This data set holds 10 films with (10-10) faces with their electron affinity and ionisation energy, all calculated with RPBE using GPAW. All crystal structures came from an earlier relaxation with PBEsol.

| crystal | crystal structure | film | electron affinity (eV) | ionisation energy (eV) |
|---|---|---|---|---|
| SnO2(10-10) | P3_121 | 10.6 Å | 5.986 | 7.295 |
| Cd4Se3S(10-10) | – | 15 Å, S at the surface | 4.425 | 5.689 |
| CdSe(10-10) | – | 15 Å, Se at the surface | 4.377 | 5.560 |
| BP(10-10) | – | 8 Å, B at the surface | 4.333 | 5.034 |
| Cd4TeSe3(10-10) | – | 15 Å, Te at the surface | 4.227 | 4.981 |
| AlGa3In2N6(10-10) | P31m | 14.8 Å | 3.925 | 5.269 |
| GaN(10-10) | wurtzite | 8.3 Å | 3.780 | 5.533 |
| InAs(10-10) | wurtzite | 7.4 Å | 3.720 | 4.719 |
| Sc2GaN3(10-10) | P-3m1 | 10.8 Å | 3.018 | 4.147 |
| SiC(10-10) | wurtzite | 13.3 Å, H-capped | 2.250 | 4.887 |

The largest electron affinity in the table belonged to SnO2(10-10) (5.986 eV), the smallest to SiC(10-10) (2.250 eV). Where the ionisation energy was higher, the electron affinity was mostly larger too. Not every pair followed it. GaN(10-10) had a higher ionisation energy than BP(10-10) (5.533 eV against 5.034 eV), but an electron affinity of 3.780 eV, which was smaller than the 4.333 eV of BP(10-10). A close match in ionisation energy (4.981 eV for Cd4TeSe3(10-10), 4.887 eV for SiC(10-10)) did not carry over to the electron affinity, which was 4.227 eV and 2.250 eV respectively.